### Lattice parameter a and band gap of selected crystals with the spinel structure that contain sulfur

The lattice parameter a and band gap of 16 crystals with the spinel structure that contain sulfur were determined by PBEsol calculations in VASP and are presented below. Values of the mean atomic mass follow from the formula of each crystal and are not calculation results.

```
crystal   a (Å)  mean atomic mass (u)  band gap (eV)
La2CdS4  11.612                    74          1.012
Y2MgS4   11.045                    47          1.685
Lu2HgS4  10.977                    97          0.241
Y2ZnS4   10.866                    53          0.510
Sc2CdS4  10.679                    47          0.791
CaAl2S4  10.504                    32          2.398
Al2CdS4  10.253                    42          2.510
ZnGa2S4  10.091                    48          1.291
MnCr2S4   9.965                    41          0.000
Fe2HgS4   9.800                    63          0.000
V2CuS4    9.706                    42          0.000
Cr2NiS4   9.544                    42          0.000
ZnCo2S4   9.483                    44          0.519
Co2CuS4   9.330                    44          0.000
CoNi2S4   9.242                    44          0.000
Fe2NiS4   9.234                    43          0.000
```

The band gap generally follows the lattice parameter a, being larger in crystals whose lattice parameter a is larger. One departure from the trend concerns Lu2HgS4 and ZnGa2S4: the lattice parameter a of Lu2HgS4 is larger (10.977 Å versus 10.091 Å), yet its band gap (0.241 eV) is smaller than that of ZnGa2S4 (1.291 eV). Likewise, La2CdS4 does not follow the trend when compared with Al2CdS4: its lattice parameter a is larger (11.612 Å against 10.253 Å), whereas its band gap, at 1.012 eV, is smaller than the 2.510 eV of Al2CdS4. Crystals that contain cadmium, 3 in number, show a mean band gap of 1.438 eV, whereas the others show a mean of 0.511 eV. The lattice parameter a of Y2MgS4 (11.045 Å) is close to that of Lu2HgS4 (10.977 Å), whereas their band gap values, 1.685 eV and 0.241 eV, are distinctly different.